# Computed work function and density of states near the Fermi level for films with (010) faces

Calculations with RPBE in GPAW gave the work function and density of states near the Fermi level of 11 films with (010) faces, which are listed in the table. The crystal structures had been relaxed with PBEsol before these calculations.

| crystal | crystal structure | film | work function (eV) | DOS within 0.2 eV of the Fermi level (states/eV per atom) |
|---|---|---|---|---|
| PdPtSi2(010) | Pmn2_1 | 16.7 Å | 4.8 | 0.4 |
| FeCoB2(010) | – | 8 Å, Fe at the surface | 4.3 | 0.8 |
| ZrTiSi4(010) | Amm2 | 9.0 Å | 4.2 | 0.5 |
| Nb2AsP(010) | Imm2 | 6.8 Å | 4.5 | 0.6 |
| TiIrO4(010) | Cmmm | 6.5 Å | 5.9 | 0.6 |
| WMoSi4(010) | Cmmm | 11.7 Å | 4.4 | 0.4 |
| WMo(010) | Cmmm | 11.1 Å | 4.5 | 0.8 |
| CoB(010) | – | 11 Å, B at the surface | 4.9 | 0.5 |
| InPt4Sb(010) | C2/m | 4.0 Å | 4.6 | 0.5 |
| LiB2C4(010) | Amm2 | 3.9 Å | 5.1 | 0.5 |
| MnFeCo2B4(010) | – | 8 Å, Mn at the surface | 4.4 | 0.7 |

No clear relation between the density of states near the Fermi level and the work function appeared in this table. TiIrO4(010) had the largest work function, at 5.9 eV, and ZrTiSi4(010) the smallest, at 4.2 eV.